The following table gives elastic constant C11, Debye temperature and minimum optical phonon frequency for 9 crystals that contain calcium. These are calculated values, obtained with UPET 0.3.1 at the PET-MAD-S 1.6+D3(BJ) level.

| crystal | structure | C11 (GPa) | elastic Debye temperature (K) | min. optical phonon at Γ (cm⁻¹) |
|---|---|---|---|---|
| Ca2AgSb | Heusler | 75.36 | 246.8 | 69 |
| Ca4CI4 | I4/mmm | 60.46 | 247.2 | 62 |
| CaAlBiO | P6_3mc | 111.35 | 290.3 | 46 |
| Ca4CBr4 | I4/mmm | 85.60 | 306.9 | 62 |
| Ba3CaH8 | Pm-3m | 59.92 | 345.9 | 94 |
| CaAlSbO | P6_3mc | 118.29 | 362.9 | 64 |
| Ca2NF | P-3m1 | 149.95 | 444.3 | 66 |
| CaAlPO | P6_3mc | 160.62 | 547.9 | 102 |
| CaMoN2 | P6_3/mmc | 435.39 | 754.7 | 118 |

CaMoN2 shows the highest Debye temperature in the table, at 754.7 K, whilst Ca2AgSb shows the lowest, at 246.8 K. There is a general tendency for the elastic constant C11 to be higher where the Debye temperature is higher. Compare Ba3CaH8 with Ca2AgSb: Debye temperature 345.9 K against 246.8 K, elastic constant C11 59.92 GPa against 75.36 GPa. Here the higher Debye temperature comes with a lower elastic constant C11, contrary to the tendency.